# On the mean nearest-neighbour distance, band gap and maximum zone-centre phonon frequency without LO shift of crystals that contain zinc

Listed below are the mean nearest-neighbour distance, band gap and maximum zone-centre phonon frequency without LO shift of 14 crystals that contain zinc, each of them calculated at the PBEsol level with Quantum ESPRESSO. With PBEsol, band gaps generally come out smaller than in measurements. Calculations like these leave open whether all of the crystals can be produced, and a number of them have so far existed only on paper.

\begin{tabular}{lrrr}
\hline
crystal & mean nearest-neighbour distance (Å) & band gap (eV) & max. phonon at Γ, no LO shift (cm⁻¹) \\
\hline
HfZnO3 (R3c) & 1.9999 & 3.57 & 750 \\
ZnGeO2 (Pmc2\_1) & 1.8880 & 2.06 & 660 \\
MgZnO2 (I-42d) & 1.9705 & 1.96 & 542 \\
MgZn5O6 (P31m) & 1.9697 & 1.13 & 537 \\
Li2ZnCdP2 (R3m) & 2.4841 & 0.97 & 392 \\
Mg3ZnS4 (P4/mmm) & 2.5411 & 0.99 & 319 \\
Zn2CdS3 (I-4m2) & 2.3583 & 1.55 & 318 \\
ZnCd2SeS2 (Imm2) & 2.4099 & 1.00 & 306 \\
Zn2BrCl3 (P-6m2) & 2.3815 & 0.85 & 299 \\
ZnCd3SeS3 (R3m) & 2.4229 & 0.98 & 288 \\
ZnCrFeCo (F-43m) & 2.4958 & 0.00 & 274 \\
Zn2NiAu (Heusler) & 2.5921 & 0.00 & 190 \\
Zn3PbTe4 (P-43m) & 2.7175 & 0.00 & 167 \\
ZnCd (Fd-3m) & 2.8623 & 0.00 & 122 \\
\hline
\end{tabular}

On the whole, crystals with a larger band gap also tend to have a higher maximum zone-centre phonon frequency without LO shift, although the tendency is not without exceptions. ZnCd2SeS2 runs against this tendency: its band gap of 1.00 eV is larger than that of Li2ZnCdP2 (0.97 eV), yet its maximum zone-centre phonon frequency without LO shift, 306 cm⁻¹, is lower than the 392 cm⁻¹ found for Li2ZnCdP2. Averaging the maximum zone-centre phonon frequency without LO shift separately gives 622 cm⁻¹ for the 4 crystals that contain oxygen and 268 cm⁻¹ for the rest of the table. Of all the crystals listed, HfZnO3 shows the highest maximum zone-centre phonon frequency without LO shift (750 cm⁻¹), while the lowest maximum zone-centre phonon frequency without LO shift belongs to ZnCd (122 cm⁻¹).